**Calculated change in volume per atom and distance to the site's neighbours for point defects in crystals that contain gold**

Calculations with PET-OMAD-S in UPET gave the change in volume per atom and distance to the site's neighbours of 14 point defects in crystals that contain gold, which are collected in the table.

| crystal | crystal structure | defect | change in volume (%) | mean distance to neighbours (Å) |
|---|---|---|---|---|
| In2CuAu3 | P4mm | Ag-doped, cell of 24 atoms | -0.025 | 2.8479 |
| Cu5AuSn2 | Amm2 | 12.5% Pb | 1.097 | 2.8579 |
| Ti6AuIr | Pm-3 | Cd-doped, cell of 32 atoms | 0.737 | 2.8563 |
| In2Au | antifluorite | Ag-doped, cell of 24 atoms | -1.089 | 2.8573 |
| Cd8Au5 | I-43m | Zn-doped, cell of 26 atoms | -0.188 | 3.0108 |
| NbAu2 | P6/mmm | Mo-doped, cell of 27 atoms | -0.340 | 2.9392 |
| AuPd2Sn2 | P3m1 | In-doped, cell of 30 atoms | -0.157 | 2.7196 |
| Au5Sn | R32 | 20% Ga | 4.016 | 3.0564 |
| Au5Sb | R32 | P-doped, cell of 24 atoms | -1.542 | 2.9238 |
| NbAu3Te4 | P-43m | Se-doped, cell of 32 atoms | -0.750 | 2.5564 |
| AuSb2 | Pa-3 | 25% Zn | -0.689 | 2.7523 |
| MgAuSb | I-4m2 | 12.5% Sn, −2% biaxial strain in the (001) plane | -0.509 | 2.7404 |
| Mg5Au | R32 | Pt-doped, cell of 24 atoms | -1.467 | 2.9693 |
| Au | fcc | 6.25% In | 1.244 | 2.8998 |

- Among these crystals the change in volume per atom is largest for Au5Sn with 20% Ga (4.016 %) and smallest for P-doped Au5Sb (-1.542 %).
- Within this set, the change in volume per atom gives no clear indication of the distance to the site's neighbours.
- For the 3 entries that contain tin, the mean change in volume per atom comes to 1.652 %. The rest of the table averages -0.420 %.